### Calculated band gaps for crystals that contain silicon

VASP was used with LDA to calculate band gaps. The calculations cover 13 crystals that contain silicon. The table below gives the results. Before these calculations, the structures had been relaxed with PBE. The chemical formula alone gives the mean atomic mass. It is listed for reference, not as a calculated result.

```json
[
  {"crystal": "SiO2", "structure": "Cc", "mean atomic mass (u)": 20, "band gap (eV)": 5.3},
  {"crystal": "SiO2", "structure": "I4/mmm", "mean atomic mass (u)": 20, "band gap (eV)": 5.2},
  {"crystal": "HfSiGeO6", "structure": "P2", "mean atomic mass (u)": 42, "band gap (eV)": 4.1},
  {"crystal": "Al2SiGeO7", "structure": "Cm", "mean atomic mass (u)": 24, "band gap (eV)": 3.4},
  {"crystal": "SiC7", "structure": "P-43m", "mean atomic mass (u)": 14, "band gap (eV)": 2.6},
  {"crystal": "TaSi2BiO8", "structure": "I-4m2", "mean atomic mass (u)": 48, "band gap (eV)": 1.6},
  {"crystal": "TiSiC2", "structure": "Cm", "mean atomic mass (u)": 25, "band gap (eV)": 0.9},
  {"crystal": "Si4GeSn", "structure": "Imm2", "mean atomic mass (u)": 51, "band gap (eV)": 0.2},
  {"crystal": "PdPt3Si2Ge2", "structure": "Pm", "mean atomic mass (u)": 112, "band gap (eV)": 0.0},
  {"crystal": "Ru4SiGe", "structure": "P-6m2", "mean atomic mass (u)": 84, "band gap (eV)": 0.0},
  {"crystal": "Si2Ge3Pb", "structure": "I-4m2", "mean atomic mass (u)": 80, "band gap (eV)": 0.0},
  {"crystal": "Co3PtSiGe", "structure": "Pm", "mean atomic mass (u)": 79, "band gap (eV)": 0.0},
  {"crystal": "MoSiGe", "structure": "I4mm", "mean atomic mass (u)": 66, "band gap (eV)": 0.0}
]
```

In this table, a larger band gap tends to go with a lower mean atomic mass. The tendency has exceptions. Compare HfSiGeO6 with SiC7. The band gap is 4.1 eV for HfSiGeO6 and 2.6 eV for SiC7, so it is larger for HfSiGeO6. The mean atomic mass is 42 u for HfSiGeO6 and 14 u for SiC7, which is higher for HfSiGeO6.

Measured band gaps are usually larger than those calculated with LDA.